Transverse speed of sound, net spin moment per atom and degree of spin polarisation near the Fermi level for crystals that contain cobalt

Listed below are 12 crystals that contain cobalt with their transverse speed of sound, net spin moment per atom and degree of spin polarisation near the Fermi level, all calculated with r2SCAN in VASP.

| crystal | structure | transverse speed of sound (km/s) | net moment per atom (μB) | degree of spin polarisation (%) |
|---|---|---|---|---|
| GaFeCo2 | Heusler | 3.42 | 1.286 | 4.72 |
| Ga4CoIr3 | Im-3m | 2.24 | 0.081 | 34.05 |
| HfCo | CsCl type | 2.61 | 0.489 | 63.48 |
| CoNi | P4/mmm | 3.16 | 1.271 | 63.63 |
| TiCo | CsCl type | 3.63 | 0.446 | 65.82 |
| Co3Ni | Cu3Au type | 3.15 | 1.557 | 67.22 |
| ZrGaCo2 | Heusler | 3.09 | 0.253 | 77.97 |
| MnCo | CsCl type | 3.71 | 2.031 | 81.83 |
| CoNi3 | Cu3Au type | 2.79 | 1.036 | 82.86 |
| ZrCo2Sn | Heusler | 3.14 | 0.500 | 95.59 |
| MnCo2Si | Heusler | 4.10 | 1.250 | 98.87 |
| Ba2CoWO6 | Fm-3m | 2.38 | 0.300 | 100.00 |

Crystals with a higher transverse speed of sound mostly have a larger net spin moment per atom as well, though not without exceptions. Consider TiCo and Co3Ni. Although the transverse speed of sound of TiCo is higher (3.63 km/s against 3.15 km/s), its net spin moment per atom is smaller: 0.446 μB against 1.557 μB. MnCo2Si has the highest transverse speed of sound in the table, at 4.10 km/s, and Ga4CoIr3 the lowest, at 2.24 km/s. For Co3Ni and ZrCo2Sn, the transverse speed of sound hardly differs (3.15 km/s against 3.14 km/s), while the net spin moment per atom does (1.557 μB against 0.500 μB).